How films that contain iron compare in surface energy and mean nearest-neighbour distance

What follows are the calculated surface energy and mean nearest-neighbour distance of 12 films that contain iron. The method was PET-OMat-S, and the program was UPET.

```json
[
  {"crystal": "FeB(110)", "crystal structure": "I4_1/amd", "film": "4.1 Å", "surface energy (J/m²)": 2.143, "mean nearest-neighbour distance (Å)": 1.903},
  {"crystal": "LiFeP(100)", "crystal structure": "P4/nmm", "film": "3.6 Å", "surface energy (J/m²)": 1.393, "mean nearest-neighbour distance (Å)": 2.278},
  {"crystal": "FeMoP(100)", "crystal structure": "Pnma", "film": "11.7 Å", "surface energy (J/m²)": 2.938, "mean nearest-neighbour distance (Å)": 2.295},
  {"crystal": "FeCoNi(100)", "crystal structure": "I4mm", "film": "3.7 Å", "surface energy (J/m²)": 2.418, "mean nearest-neighbour distance (Å)": 2.349},
  {"crystal": "FeCo(010)", "crystal structure": "Cmmm", "film": "10.1 Å", "surface energy (J/m²)": 2.300, "mean nearest-neighbour distance (Å)": 2.425},
  {"crystal": "FeNi3(100)", "crystal structure": "Pmmn", "film": "4.0 Å", "surface energy (J/m²)": 2.033, "mean nearest-neighbour distance (Å)": 2.429},
  {"crystal": "Fe4Co(110)", "crystal structure": "I4/m", "film": "8.9 Å", "surface energy (J/m²)": 2.587, "mean nearest-neighbour distance (Å)": 2.431},
  {"crystal": "FeCoNi2(110)", "crystal structure": "P4mm", "film": "6.9 Å", "surface energy (J/m²)": 2.468, "mean nearest-neighbour distance (Å)": 2.432},
  {"crystal": "Fe2Ni3Ru(110)", "crystal structure": "P4/mmm", "film": "5.3 Å", "surface energy (J/m²)": 2.454, "mean nearest-neighbour distance (Å)": 2.483},
  {"crystal": "Fe2Ni9Pt(0001)", "crystal structure": "P-3m1", "film": "12.4 Å", "surface energy (J/m²)": 2.202, "mean nearest-neighbour distance (Å)": 2.496},
  {"crystal": "LaFeGe3(100)", "crystal structure": "I4mm", "film": "6.5 Å", "surface energy (J/m²)": 0.999, "mean nearest-neighbour distance (Å)": 2.533},
  {"crystal": "FePt(11-20)", "crystal structure": "R-3m", "film": "5.4 Å", "surface energy (J/m²)": 2.037, "mean nearest-neighbour distance (Å)": 2.605}
]
```

At the top of the surface energy scale sits FeMoP(100), with 2.938 J/m². At the bottom sits LaFeGe3(100), with 0.999 J/m². For this set of crystals, the surface energy does not track the mean nearest-neighbour distance. The mean nearest-neighbour distance barely separates LiFeP(100) (2.278 Å) from FeMoP(100) (2.295 Å). The surface energy does, at 1.393 J/m² and 2.938 J/m².